### Results for point defects in crystals that contain nitrogen: distance to the site's neighbours and change in volume per atom

This entry records distance to the site's neighbours and change in volume per atom of 15 point defects in crystals that contain nitrogen. The values were calculated with CHGNet 0.3.0, using the chgnet package.

```
crystal    crystal structure                                                              defect  mean distance to neighbours (Å)  change in volume (%)
Hf4N3                 I4/mmm                                                               5% Bi                            2.732                  2.23
Ga2AsN                   R3m                                                              25% Te                            2.707                  3.41
InN                rock salt                                          Se-doped, cell of 32 atoms                            2.684                  6.86
WMo3N4                 P-3m1                                          Sb-doped, cell of 32 atoms                            2.333                  1.13
HfTi3N4                 Cmmm                                                            16.7% Pb                            2.291                  7.15
Hf3TiN4                 Cmmm                                                             8.33% W                            2.249                 -0.73
Al7InN8                 P3m1                                                            14.3% Cd                            2.222                  6.47
ScInN2                  R-3m                  7.69% Ti, +1.6% biaxial strain in the (0001) plane                            2.188                 -0.80
Hf2CN4                 P-3m1                                          Zr-doped, cell of 28 atoms                            2.144                  0.45
ScN                rock salt                                           V-doped, cell of 32 atoms                            2.140                 -2.20
Ga3AlN4                   Pm                                          In-doped, cell of 32 atoms                            2.133                  2.14
LiSiNO                Pca2_1                                          Mn-doped, cell of 32 atoms                            2.096                  2.04
GaN                    I-4m2  O-doped, −2.4% biaxial strain in the (001) plane, cell of 32 atoms                            2.043                  0.29
Fe8CN                  Fm-3m                                                            12.5% Ni                            1.844                 -1.15
Al2CuSiN4              P-6m2                                          Li-doped, cell of 32 atoms                            1.812                 -1.64
```

The distance to the site's neighbours ranged from 1.812 Å for Li-doped Al2CuSiN4 to 2.732 Å for Hf4N3 with 5% Bi. On the whole, a larger distance to the site's neighbours went with a larger change in volume per atom in this table. The comparison of Hf3TiN4 with 8.33% W with In-doped Ga3AlN4 ran the other way. With 2.249 Å against 2.133 Å, Hf3TiN4 with 8.33% W had the larger distance to the site's neighbours, yet its change in volume per atom of -0.73 % was smaller than the 2.14 % of In-doped Ga3AlN4. Another exception was found for Hf4N3 with 5% Bi and HfTi3N4 with 16.7% Pb. The distance to the site's neighbours of Hf4N3 with 5% Bi was larger (2.732 Å against 2.291 Å for HfTi3N4 with 16.7% Pb), but its change in volume per atom of 2.23 % was smaller than the 7.15 % of HfTi3N4 with 16.7% Pb. With a distance to the site's neighbours of 2.140 Å, V-doped ScN was close to In-doped Ga3AlN4 at 2.133 Å. In change in volume per atom, however, the two stood apart, at -2.20 % and 2.14 %.